**Crystals that contain barium, calculated formation energies**

The table holds formation energies for 11 crystals that contain barium. The values come from PBE calculations run in CP2K. No calculation lies behind the mean atomic mass. The formula fixes it.

| crystal | structure | formation energy (eV/atom) | mean atomic mass (u) |
|---|---|---|---|
| BaZrS3 | P6_3/mmc | -1.78 | 64.9 |
| Ba2HfTiS6 | Fm-3m | -1.80 | 69.3 |
| Ba2NbSbO6 | P4/mmm | -2.36 | 58.5 |
| Ba3HfTi2O9 | Cmmm | -3.20 | 55.3 |
| BaHfAl2O6 | R32 | -2.88 | 46.6 |
| Ba2Ti4SnPbO12 | Amm2 | -2.70 | 49.2 |
| BaZrSe3 | P6_3/mmc | -1.61 | 93.1 |
| BaTi2PbO6 | I4mm | -2.70 | 53.6 |
| Ba2Si3 | Imm2 | -0.26 | 71.8 |
| BaSrTiRuO6 | P4mm | -2.45 | 47.0 |
| Ba3Mg2Hf3Sb10 | Amm2 | -0.39 | 123.0 |

Mean atomic mass and formation energy tend to rise together in this table. Compare Ba3HfTi2O9 with BaSrTiRuO6: mean atomic mass 55.3 u against 47.0 u, formation energy -3.20 eV/atom against -2.45 eV/atom. The mean atomic mass of Ba3HfTi2O9 is higher, yet its formation energy is lower. Formation energy ranges from -3.20 eV/atom for Ba3HfTi2O9 to -0.26 eV/atom for Ba2Si3.